## Calculated volume per atom, band gap and formation energy of crystals that contain magnesium

For each of 7 crystals that contain magnesium, volume per atom, band gap and formation energy are given. These were obtained with PBE, run in CP2K.

| crystal | volume per atom (Å³) | band gap (eV) | formation energy (eV/atom) |
|---|---|---|---|
| LaMg (CsCl type) | 32.09 | 0.000 | −0.1408 |
| Mg3CdS4 (P-6m2) | 23.09 | 1.816 | −1.1444 |
| MgZrAs2 (R-3m) | 21.42 | 0.000 | −0.7803 |
| MgCdS2 (R-3m) | 19.75 | 1.330 | −0.9618 |
| MgSn2PbO6 (P4/mmm) | 13.80 | 0.825 | −1.2597 |
| Mg2HfTiO6 (R3m) | 12.91 | 1.819 | −2.7375 |
| Mg2TiGeO6 (R3) | 10.51 | 3.125 | −2.4441 |

Where the formation energy is higher, the band gap is usually smaller. Compare Mg3CdS4 (formation energy −1.1444 eV/atom, band gap 1.816 eV) with MgSn2PbO6 (formation energy −1.2597 eV/atom, band gap 0.825 eV). Mg3CdS4 has the higher formation energy, yet the larger band gap. The 3 crystals that contain oxygen have a mean band gap of 1.923 eV, the others a mean of 0.786 eV.